This table contains defect formation energy and maximum gap near the Fermi level of 10 point defects in crystals that contain selenium, computed at the r2SCAN+D3(BJ) level with VASP 6.6.1.

```
crystal      crystal structure                                             defect  defect formation energy (eV)  max. gap near the Fermi level (eV)
MoSeS                     Pnma                        S vacancy, cell of 23 atoms                          3.55                                0.29
Sb2Te2Se                    Cm                   O interstitial, cell of 31 atoms                         -0.85                                0.37
BiSb3Te5Se                 R3m  Se-on-Te antisite (site 4 of 5), cell of 30 atoms                         -0.13                                0.48
SbSeI                     Pnma                   I interstitial, cell of 25 atoms                          2.33                                0.50
W2Se3S                    C2/m         Se vacancy (site 3 of 3), cell of 23 atoms                          3.12                                0.52
GaIn3Se3S                 P3m1                       Ga vacancy, cell of 31 atoms                          2.56                                0.53
HfSnSe3S                  P3m1                Se-on-Sn antisite, cell of 24 atoms                          2.23                                0.66
ZrSeS                     P3m1   S-on-Se antisite (site 1 of 3), cell of 36 atoms                         -0.46                                0.68
WSeS                        Pm          S vacancy (site 2 of 4), cell of 23 atoms                          3.61                                0.72
GaIn3Te2Se2               P3m1                  Ga interstitial, cell of 33 atoms                          1.46                                0.85
```

The Ga interstitial in GaIn3Te2Se2 shows the largest maximum gap near the Fermi level of the table and the S vacancy in MoSeS the smallest. No consistent tendency links the defect formation energy to the maximum gap near the Fermi level among the listed crystals. A mean maximum gap near the Fermi level of 0.45 eV is found for the 3 crystals that contain antimony. For the others, the mean is 0.61 eV. All defects are taken as neutral. Their energies refer to atoms exchanged with the pure elements.